Crystals that contain nitrogen: elastic constant C44 and transverse speed of sound

Below are elastic constant C44 and transverse speed of sound for 17 crystals that contain nitrogen. All values come from MACE-MPA-0 calculations run in MACE 0.3.16.

| crystal | C44 (GPa) | transverse speed of sound (km/s) |
|---|---|---|
| In4SbP2N (R3m) | 17 | 1.91 |
| HgSiPN (P3m1) | 22 | 2.07 |
| Al3In3As2N4 (P3m1) | 39 | 2.75 |
| Ca3PN (Pm-3m) | 48 | 4.32 |
| ZrNbWN3 (I4mm) | 67 | 3.28 |
| Nb2WCN2 (P3m1) | 91 | 3.50 |
| Nb4MoC2N3 (P-6m2) | 99 | 4.18 |
| Zr2Hf3N5 (I4/mmm) | 103 | 3.40 |
| Hf2VN3 (P-3m1) | 135 | 3.27 |
| Zr2TaNbN4 (P-6m2) | 136 | 4.06 |
| YSc4N5 (R-3m) | 147 | 5.70 |
| Zr2HfNbN4 (R3m) | 148 | 3.59 |
| ZrHf2Nb2N5 (R-3m) | 156 | 3.30 |
| VWN2 (P-3m1) | 164 | 3.76 |
| Ti5CN4 (I4/m) | 179 | 6.07 |
| ZrHf2C2N (P-3m1) | 186 | 4.14 |
| Ti5C2N3 (R-3m) | 208 | 6.16 |

In general, the transverse speed of sound increases with the elastic constant C44, though not in every case. Compare ZrHf2Nb2N5 and Ca3PN. With 156 GPa, the elastic constant C44 of ZrHf2Nb2N5 is higher than the 48 GPa of Ca3PN, yet its transverse speed of sound, 3.30 km/s, is lower than 4.32 km/s. A further case is Zr2HfNbN4 against Nb4MoC2N3. Although Zr2HfNbN4 has the higher elastic constant C44 (148 GPa versus 99 GPa), its transverse speed of sound is lower, at 3.59 km/s compared with 4.18 km/s for Nb4MoC2N3. YSc4N5 and Zr2HfNbN4 nearly match in elastic constant C44 (147 GPa and 148 GPa), whereas their transverse speeds of sound stand clearly apart at 5.70 km/s and 3.59 km/s. Some of these crystals exist only on paper. Calculations like these cannot tell whether each of them can be made.